Table of volume per atom, degree of spin polarisation near the Fermi level and formation energy for crystals of two elements

Here are 9 crystals of two elements. For each one we give the volume per atom, degree of spin polarisation near the Fermi level and formation energy, calculated with rev-vdW-DF2 in VASP 6.6.1.

```json
[
  {"crystal": "MnPb", "structure": "P2_13", "volume per atom (Å³)": 20.03, "degree of spin polarisation (%)": 47.35, "formation energy (eV/atom)": 0.5509},
  {"crystal": "FeTe", "structure": "rock salt", "volume per atom (Å³)": 19.69, "degree of spin polarisation (%)": 77.14, "formation energy (eV/atom)": 0.3477},
  {"crystal": "MnSn", "structure": "P2_13", "volume per atom (Å³)": 16.83, "degree of spin polarisation (%)": 32.35, "formation energy (eV/atom)": 0.1538},
  {"crystal": "FeTe", "structure": "NiAs type", "volume per atom (Å³)": 18.04, "degree of spin polarisation (%)": 22.38, "formation energy (eV/atom)": 0.0308},
  {"crystal": "CrS2", "structure": "I-42d", "volume per atom (Å³)": 21.26, "degree of spin polarisation (%)": 78.33, "formation energy (eV/atom)": -0.4480},
  {"crystal": "MnSi", "structure": "P2_13", "volume per atom (Å³)": 11.42, "degree of spin polarisation (%)": 39.60, "formation energy (eV/atom)": -0.4646},
  {"crystal": "FeBr2", "structure": "CdI2 type", "volume per atom (Å³)": 24.21, "degree of spin polarisation (%)": 100.00, "formation energy (eV/atom)": -0.6368},
  {"crystal": "FeCl3", "structure": "P6_3/mcm", "volume per atom (Å³)": 20.98, "degree of spin polarisation (%)": 99.93, "formation energy (eV/atom)": -0.8238},
  {"crystal": "CeTe3", "structure": "Cmcm", "volume per atom (Å³)": 30.83, "degree of spin polarisation (%)": 83.79, "formation energy (eV/atom)": -0.9819}
]
```

FeBr2 has the highest degree of spin polarisation near the Fermi level in the table, at 100.00 %. FeTe (NiAs type) has the lowest degree of spin polarisation near the Fermi level, at 22.38 %. In most cases a higher degree of spin polarisation near the Fermi level goes with a larger volume per atom. The tendency does not always hold. For MnSi the degree of spin polarisation near the Fermi level is 39.60 %, for FeTe (NiAs type) it is 22.38 %. The volume per atom of MnSi is 11.42 Å³, which is smaller than the 18.04 Å³ of FeTe (NiAs type). The 3 crystals that contain manganese have a mean degree of spin polarisation near the Fermi level of 39.77 %. For the others the mean is 76.93 %.